**Results: band gap and effective hole mass of crystals of four elements**

In the table, 8 crystals of four elements are listed together with their band gap and effective hole mass, obtained from PBE calculations performed in FLEUR MaX-R8.1. The crystal structures used here had previously been relaxed with PBEsol. Mean atomic masses were derived from the formulas and are not outputs of the calculations.

\begin{tabular}{lrrr}
\hline
crystal & band gap (eV) & mean atomic mass (u) & hole mass (mₑ) \\
\hline
YAlAsP (R3m) & 1.43 & 55 & 0.398 \\
CaSc2Te2Se2 (P2/m) & 0.40 & 78 & 0.244 \\
AlGa2SbAs2 (I-4m2) & 0.33 & 73 & 0.081 \\
Al3GaSb2As2 (Cmm2) & 0.46 & 68 & 0.148 \\
ZnCd2Te2Se (P3m1) & 0.45 & 104 & 0.170 \\
LuYAl2O6 (P4/mmm) & 2.99 & 41 & 0.739 \\
MgZnH2F2 (Cmmm) & 1.08 & 22 & 0.764 \\
ScAlGaN3 (I4mm) & 0.81 & 31 & 0.332 \\
\hline
\end{tabular}

The band gaps range from 0.33 eV for AlGa2SbAs2 to 2.99 eV for LuYAl2O6. When the crystals are compared in pairs, the one with the larger band gap usually also has the larger effective hole mass. A counterexample is Al3GaSb2As2, whose band gap (0.46 eV) is larger than that of CaSc2Te2Se2 (0.40 eV) but whose effective hole mass (0.148 mₑ) is smaller than the value for CaSc2Te2Se2 (0.244 mₑ).

Calculations of this kind do not show whether all of these crystals can be made, and some of them exist only on paper.